The defect formation energy and outward shift of the neighbours of 9 point defects in crystals that contain germanium were calculated with SevenNet-0, using SevenNet, and are collected in the table.

```
crystal    crystal structure                                             defect  defect formation energy (eV)  mean outward shift of neighbours (Å)
ZrHfGe2O8                I-4  Zr-on-Ge antisite (site 2 of 2), cell of 24 atoms                          −4.3                                 0.201
SiGeSn2O8                 Pm                Sn-on-Ge antisite, cell of 48 atoms                           0.1                                 0.117
MnGeP2Se6                  –          Se-on-P antisite, sheet, cell of 30 atoms                           0.6                                 0.261
Ni8Si3Ge                  Pm         Ni vacancy (site 2 of 8), cell of 23 atoms                           0.9                                −0.021
GeP                        –  Ge vacancy (site 2 of 3), sheet, cell of 35 atoms                           2.5                                −0.153
YAl2Ge2                P-3m1                 Al-on-Y antisite, cell of 30 atoms                           2.7                                −0.116
Ge2SiN4                   Pm          N vacancy (site 8 of 8), cell of 41 atoms                           4.2                                −0.074
SiGeSnO6                  P1          O vacancy (site 5 of 6), cell of 26 atoms                           4.4                                −0.257
Mg2SiGeO6                 Cm          O vacancy (site 6 of 6), cell of 29 atoms                           6.1                                −0.204
```

Among the entries, the highest defect formation energy belongs to the O vacancy in Mg2SiGeO6, at 6.1 eV, and the lowest to the Zr-on-Ge antisite in ZrHfGe2O8, at −4.3 eV. In most cases, the outward shift of the neighbours is smaller where the defect formation energy is higher.

The N vacancy in Ge2SiN4 and the Ge vacancy in GeP run counter to this trend. The defect formation energy is 4.2 eV for the N vacancy in Ge2SiN4 and 2.5 eV for the Ge vacancy in GeP, whereas the outward shift of the neighbours is −0.074 Å and −0.153 Å, so that the outward shift of the neighbours of the N vacancy in Ge2SiN4 is larger despite its higher defect formation energy. The 5 crystals that contain silicon have a mean defect formation energy of 3.1 eV, the others one of 0.4 eV. Only neutral defects are treated, and their energies are referenced to the pure elements, with which atoms are exchanged.